Table of calculated formation energy and band gap: crystals of space group R3m that contain fluorine

For 15 crystals of space group R3m that contain fluorine, the formation energy and band gap were calculated with PBE, using GPAW. The results are given in the table below. Unlike the other columns, the mean atomic mass comes from the formula alone, not from the calculations.

```
crystal       formation energy (eV/atom)  band gap (eV)  mean atomic mass (u)
VNiF                             −0.9505           0.00                  42.9
LuAuPF                           −1.5323           0.00                 105.5
LuCuPF                           −1.6373           0.15                  72.1
LuAgPF                           −1.4945           0.43                  83.2
Cs2GaTlI3F3                      −1.4979           1.24                  97.8
Cs2GaTlCl3F3                     −1.7541           1.33                  70.3
BaSnO2F2                         −2.3255           1.43                  54.3
Cs2GaTlBr3F3                     −1.6546           1.46                  83.7
CsLaNF                           −1.7841           1.51                  76.2
BaCeO2F2                         −3.4643           1.87                  57.9
Cs2Tl2Cl3F3                      −1.8056           2.23                  83.8
Cs2Ga2Cl3F3                      −1.9778           3.12                  56.9
BaZrO2F2                         −3.3751           4.15                  49.8
NaHClF                           −1.7057           4.74                  19.6
Sr2ClF3                          −3.5332           5.84                  44.6
```

- The band gap and the formation energy mostly move in opposite directions. A crystal with a larger band gap usually has a lower formation energy.
- One exception: NaHClF has a larger band gap than BaSnO2F2 (4.74 eV against 1.43 eV), while the formation energy of NaHClF is higher (−1.7057 eV/atom against −2.3255 eV/atom).
- The mean band gap is 3.45 eV for the 5 crystals that contain chlorine, and 1.22 eV for all the others.
- The series LuCuPF 0.15 eV, LuAgPF 0.43 eV, LuAuPF 0.00 eV differs only in one element, taken further down the same group each time. The band gap does not follow one direction throughout.

It should be kept in mind that some of these crystals exist only on paper. Calculations like these cannot show whether they can be made.